Mean nearest-neighbour distance, ionisation energy and minimum direct gap for a set of films that contain arsenic

For 19 films that contain arsenic, we calculated the mean nearest-neighbour distance, ionisation energy and minimum direct gap using PBE as implemented in Quantum ESPRESSO 7.5, and the results are collected here.

| crystal | crystal structure | film | mean nearest-neighbour distance (Å) | ionisation energy (eV) | minimum direct gap (eV) |
|---|---|---|---|---|---|
| BiAsO4(001) | I4_1/a | 5.9 Å | 1.847 | 7.265 | 2.74 |
| BeGeAsP(11-20) | R3m | 7.6 Å | 2.230 | 5.114 | 0.75 |
| Al3Ga2As3P2(100) | Imm2 | 4.0 Å | 2.352 | 5.604 | 1.94 |
| Al4AsP3(11-20) | R3m | 7.9 Å | 2.361 | 5.632 | 1.53 |
| Al5As2P3(100) | Imm2 | 7.9 Å | 2.372 | 5.590 | 1.38 |
| Ga2AsP(11-20) | P3m1 | 5.9 Å | 2.385 | 5.438 | 1.40 |
| Ga5As2P3(100) | I-4m2 | 5.9 Å | 2.397 | 5.171 | 0.85 |
| Al5As4P(11-20) | R3m | 6.0 Å | 2.432 | 5.389 | 0.37 |
| AlIn2AsP2(11-20) | P3m1 | 4.2 Å | 2.441 | 5.515 | 1.98 |
| AlAs(110) | zinc blende | 6.1 Å | 2.467 | 5.348 | 0.60 |
| GaInAsP(11-20) | R3m | 10.3 Å | 2.487 | 5.020 | 0.94 |
| AlGaSbAs(11-20) | P3m1 | 4.2 Å | 2.506 | 5.362 | 1.65 |
| Al2SbAs(11-20) | P3m1 | 8.4 Å | 2.510 | 5.144 | 1.43 |
| AlIn4As2P3(11-20) | R3m | 6.3 Å | 2.520 | 5.190 | 0.84 |
| InAs(10-10) | wurtzite | 15.1 Å | 2.653 | 4.842 | 0.34 |
| In6BiSb2AsP2(100) | – | 9 Å, Bi at the surface | 2.669 | 4.223 | 0.24 |
| In5Sb2As3(100) | Imm2 | 4.5 Å | 2.673 | 4.972 | 1.42 |
| CaCd2As2(11-20) | P-3m1 | 4.5 Å | 2.744 | 4.702 | 1.06 |
| In6BiSb3As2(11-20) | – | 7 Å, As at the surface | 2.803 | 4.705 | 0.46 |

Crystals with a higher ionisation energy tend to have a smaller mean nearest-neighbour distance. The trend does not hold for AlIn2AsP2(11-20) and BeGeAsP(11-20). Although AlIn2AsP2(11-20) has the higher ionisation energy (5.515 eV versus 5.114 eV), its mean nearest-neighbour distance of 2.441 Å is larger than the 2.230 Å of BeGeAsP(11-20). The mean nearest-neighbour distance is largest for In6BiSb3As2(11-20) (2.803 Å) and smallest for BiAsO4(001) (1.847 Å).